Band gaps for a set of crystals of space group R3m that contain arsenic

Values of band gaps were computed with PBEsol in FLEUR MaX-R8.1 for 8 crystals of space group R3m that contain arsenic. They are listed below. All structures used here had previously been relaxed with PBE. Values of the mean atomic mass follow from the composition and were not obtained from the calculations.

```
crystal,band gap (eV),mean atomic mass (u)
GaInAs2,0.00,83.60
ZnSnAsP,0.00,72.50
GaIn3Sb2As2,0.00,100.94
In2AsP,0.00,83.88
Al2SbAs,0.31,62.66
Ga2AsP,0.66,61.34
AlGaAsP,1.06,50.65
Al2AsP,1.30,39.96
```

For Al2AsP 1.30 eV, Ga2AsP 0.66 eV, In2AsP 0.00 eV, where only one element changes down its group, the band gap becomes smaller at every step. There is a tendency for the mean atomic mass to be lower in crystals whose band gap is larger. Of the crystals in the table, 3 contain aluminium. Their mean band gap is 0.89 eV, while that of the others is 0.13 eV.